## Calculated band gap, formation energy and Young's modulus for crystals of space group I4mm that contain oxygen

I ran PBEsol calculations in the unnamed plane-wave code for 18 crystals of space group I4mm that contain oxygen, and the table collects the resulting band gap, formation energy and Young's modulus.

```
crystal         band gap (eV)  formation energy (eV/atom)  Young's modulus (GPa)
ZrTi2N2O                0.000                     −2.0663                    350
HfTi2N2O                0.000                     −2.0692                    340
BaTa2Al2Pb3O12          1.636                     −2.4760                    275
Ba3SrNb2Al2O12          0.432                     −3.0123                    270
Th4SeS3O4               0.818                     −3.0813                    176
Th4Se3SO4               0.663                     −3.0086                    171
Y4Cu4SeS3O4             1.500                     −2.0815                    114
Y4Cu4Se3SO4             1.383                     −2.0419                    110
LaBiTeO2                0.849                     −1.9792                     88
Ac4BrCl3O4              4.156                     −3.1999                     87
Ac4Br3ClO4              4.028                     −3.1368                     84
Sr2Ca2BiSbO             0.704                     −1.6574                     79
BaSrCa2Sb2O             0.531                     −1.7029                     72
BaCa3Sb2O               0.656                     −1.6842                     65
BaSr3Sb2O               0.687                     −1.6392                     64
BaSr2CaSb2O             0.800                     −1.6094                     59
Na2TlAgO2               0.694                     −0.8124                     29
KNa2AgO2                1.794                     −0.9985                     22
```

The Young's modulus and the formation energy largely move against each other: the higher the one, the lower the other, as a rule. The rule does not hold for ZrTi2N2O compared with Ac4BrCl3O4. Its Young's modulus is higher (350 GPa versus 87 GPa), but its formation energy is higher (−2.0663 eV/atom versus −3.1999 eV/atom). For LaBiTeO2 and Ac4BrCl3O4, the Young's moduli of 88 GPa and 87 GPa are practically the same, while the formation energies of −1.9792 eV/atom and −3.1999 eV/atom differ clearly.

Whether each of these crystals can be made is not something these calculations reveal, and some of them are known only on paper.